## Crystals that contain nitrogen: formation energy, volume per atom and density

This table reports calculated formation energy, volume per atom and density for 13 crystals that contain nitrogen. The calculations were made with PBEsol in the unnamed code.

\begin{tabular}{lrrrr}
\hline
crystal & structure & formation energy (eV/atom) & volume per atom (Å³) & density (g/cm³) \\
\hline
Zr3HfN4 & P4/mmm & -1.918 & 11.697 & 9.0 \\
ZrTi3N4 & Cmmm & -1.880 & 9.956 & 6.1 \\
Y4TaN5 & I4 & -1.722 & 13.337 & 7.6 \\
Ta2Al3N3O4 & I-4m2 & -1.436 & 11.733 & 6.5 \\
Ti4Mo3N7 & C2/m & -1.282 & 9.548 & 7.2 \\
Hf2SiN4 & P-3m1 & -0.994 & 13.155 & 8.0 \\
Ca6SiBiN2 & Fm-3m & -0.898 & 22.001 & 3.8 \\
InAlN2 & I-42d & -0.706 & 12.702 & 5.5 \\
ZrW2N3 & I4/mmm & -0.592 & 10.525 & 13.2 \\
Sc2In2As3N & I4/mmm & -0.542 & 19.377 & 6.0 \\
Cr2W3MoN6 & R3 & -0.506 & 9.304 & 12.4 \\
Al4PS3N & P-6m2 & -0.423 & 16.725 & 2.7 \\
Ga2InSb2N & P3m1 & 0.295 & 24.190 & 5.9 \\
\hline
\end{tabular}

Of the crystals in the table, Ga2InSb2N has the largest volume per atom (24.190 Å³) and Cr2W3MoN6 the smallest (9.304 Å³). Crystals with a higher density mostly have a smaller volume per atom. Hf2SiN4 does not fit this tendency: its density is higher than that of ZrTi3N4 (8.0 g/cm³ against 6.1 g/cm³), yet its volume per atom is larger (13.155 Å³ against 9.956 Å³). The higher density of Hf2SiN4 despite its larger volume per atom follows from the heavier atoms of Hf2SiN4: their mean mass is 63 u, while that of ZrTi3N4 is 36 u.